## Films with (110) faces: calculated surface energy and mean nearest-neighbour distance

The surface energy and mean nearest-neighbour distance shown in the table for 9 films with (110) faces are not measured but computed, using PET-MAD-S 1.6 as implemented in UPET.

| crystal | crystal structure | film | surface energy (J/m²) | mean nearest-neighbour distance (Å) |
|---|---|---|---|---|
| LiBi(110) | P4/mmm | 11.8 Å | 0.36 | 3.1240 |
| PbSe(110) | rock salt | 8.7 Å | 0.28 | 2.8571 |
| GaSb(110) | zinc blende | 11.0 Å | 0.57 | 2.6416 |
| ZrTaC2(110) | P4/mmm | 6.9 Å | 1.69 | 2.2336 |
| HfTaC2(110) | P4/mmm | 4.6 Å | 1.88 | 2.1995 |
| InSb(110) | zinc blende | 9.4 Å | 0.47 | 2.8164 |
| Ta2W2Mo(110) | I4mm | 6.8 Å | 3.07 | 2.6944 |
| GaP(110) | zinc blende | 9.6 Å | 0.88 | 2.3378 |
| ZrN(110) | rock salt | 8.1 Å | 2.81 | 2.2177 |

A general trend links the two properties, in that a higher surface energy usually comes with a smaller mean nearest-neighbour distance. Compare Ta2W2Mo(110) with ZrTaC2(110): Ta2W2Mo(110) has the higher surface energy, 3.07 J/m² against 1.69 J/m², while its mean nearest-neighbour distance of 2.6944 Å is larger than the 2.2336 Å of ZrTaC2(110).